Calculated density, elastic constant C44, bulk modulus and lattice parameter c of crystals with the wurtzite structure

This exercise uses 7 crystals with the wurtzite structure. Their density, elastic constant C44, bulk modulus and lattice parameter c come from calculations with PBE+D3 in SIESTA 5.4.2.

| crystal | density (g/cm³) | C44 (GPa) | bulk modulus (GPa) | c (Å) |
|---|---|---|---|---|
| AlN | 3.227 | 111 | 194 | 5.0077 |
| GaN | 5.941 | 95 | 185 | 5.2391 |
| InN | 6.605 | 43 | 115 | 5.8070 |
| ZnO | 5.507 | 30 | 155 | 5.2573 |
| CdS | 4.736 | 12 | 59 | 6.7642 |
| CdSe | 5.515 | 10 | 51 | 7.0756 |
| CdTe | 5.697 | 8 | 38 | 7.5698 |

The elastic constant C44 ranges from 8 GPa for CdTe to 111 GPa for AlN. The elastic constant C44 and the bulk modulus mostly rise together. A crystal with a higher elastic constant C44 usually has a higher bulk modulus. Compare InN and ZnO. The elastic constant C44 is higher for InN, 43 GPa against 30 GPa. Still, the bulk modulus of InN is lower, 115 GPa against 155 GPa. The series AlN 111 GPa, GaN 95 GPa, InN 43 GPa changes one element down a group. The elastic constant C44 decreases at each step. Take the 3 crystals that contain nitrogen. Their elastic constant C44 is 83 GPa on average. The remaining crystals average 15 GPa.